Listed below are 10 crystals of space group P3m1 with their elastic constant C12 and elastic constant C13. The values were calculated in MACE at the MACE-MPA-0 level.

```
crystal	C12 (GPa)	C13 (GPa)
HfWMo2N4	231.39	231
TaNbWP3	150.73	159
Al3CoNiCu	120.59	91
HfV2SiC2	113.57	129
AlGaIn6N8	96.63	76
Mg3Zn4CdO8	94.79	84
Cu4SeS3	60.72	52
Cd3HgSeS3	39.63	32
MgCd3Te4	28.10	21
BaCaAl4Si2Pb2	26.33	35
```

The elastic constant C12 tended to follow the elastic constant C13. Crystals whose elastic constant C13 was higher generally showed a higher elastic constant C12. One counterexample was HfV2SiC2, whose elastic constant C13 of 129 GPa was higher than that of Al3CoNiCu, at 91 GPa. Its elastic constant C12, 113.57 GPa, was nevertheless lower than the 120.59 GPa found for Al3CoNiCu. Averaged over the 3 crystals that contain cadmium, the elastic constant C12 was 54.17 GPa. For the rest it was 114.28 GPa.